Table of mean nearest-neighbour distance and density for crystals of space group P3m1 that contain carbon

We calculated the mean nearest-neighbour distance and density of 11 crystals of space group P3m1 that contain carbon. The method was PET-MAD-S 1.6, and the program was UPET. The mean atomic mass comes from the formula alone, not from the calculations.

```
crystal   mean atomic mass (u)  mean nearest-neighbour distance (Å)  density (g/cm³)
Ti3Ta5C4                    91                               2.2886           11.331
GePb4C3                    117                               2.3629            8.880
TaSiSnC                     85                               2.1742            8.448
ZrNb5CN5                    53                               2.2077            7.989
MoGeC2                      48                               1.9875            6.448
VInC2                       47                               1.9868            5.716
HfSi3C4                     39                               1.9286            5.517
MoSiC2                      37                               1.9255            5.358
ZrSi3C4                     28                               1.9324            3.933
TiSi3C4                     23                               1.9005            3.389
Si4GeC                      33                               2.1698            3.182
```

The density is highest for Ti3Ta5C4 (11.331 g/cm³) and lowest for Si4GeC (3.182 g/cm³). The table shows a trend. When the mean atomic mass is higher, the density is mostly higher too. Ti3Ta5C4 and GePb4C3 are a counterexample. With 117 u against 91 u, GePb4C3 has the higher mean atomic mass. But its density is lower: 8.880 g/cm³, against 11.331 g/cm³ for Ti3Ta5C4. GePb4C3 is less dense than Ti3Ta5C4 because its atoms take up more room. The volume per atom is 21.91 Å³ for GePb4C3 and 13.39 Å³ for Ti3Ta5C4. This is enough to outweigh the heavier atoms of GePb4C3, since density is mass per atom over volume per atom. The density increases steadily along TiSi3C4 3.389 g/cm³, ZrSi3C4 3.933 g/cm³, HfSi3C4 5.517 g/cm³. Here one element goes down a group of the periodic table. Split the table in two. The 6 crystals that contain silicon have a mean density of 4.971 g/cm³. The remaining ones average 8.073 g/cm³.